## Computed volume per atom and lattice parameter c for crystals of space group R-3c

We computed the volume per atom and lattice parameter c of 9 crystals of space group R-3c at the rigid-ion Morse level in LAMMPS, and the table gathers the values. The mean atomic mass listed alongside is simply derived from each formula.

```
crystal    volume per atom (Å³)   c (Å)  mean atomic mass (u)
ScAlO3                    9.841  12.807                 23.99
Ca3TiNiO6                12.109  10.618                 29.34
Al2O3                     8.337  13.012                 20.39
Sc2O3                    11.744  14.442                 27.58
BaSnO3                   14.041  14.290                 60.81
Ba4ZrO6                  18.687  13.080                 66.96
Gd2O3                    15.325  15.600                 72.50
Cr2O3                     9.818  13.595                 30.40
GdAlO3                   10.739  13.066                 46.45
```

- At the top end of the volume per atom values sits Ba4ZrO6 with 18.687 Å³. At the bottom end is Al2O3 with 8.337 Å³.
- Crystals with a higher mean atomic mass mostly show a larger volume per atom too, although not every pair need follow this.
- One exception is given by Cr2O3 and Sc2O3: the mean atomic mass is higher for Cr2O3 (30.40 u) than for Sc2O3 (27.58 u), while the volume per atom is smaller for Cr2O3 (9.818 Å³) than for Sc2O3 (11.744 Å³).
- The tendency also fails for GdAlO3 compared with Ca3TiNiO6. The mean atomic mass of GdAlO3 is higher (46.45 u against 29.34 u), and yet its volume per atom is smaller than that of Ca3TiNiO6 (10.739 Å³ against 12.109 Å³).
- Splitting the table, we find a mean volume per atom of 9.639 Å³ for the 3 crystals that contain aluminium and of 13.621 Å³ for all others.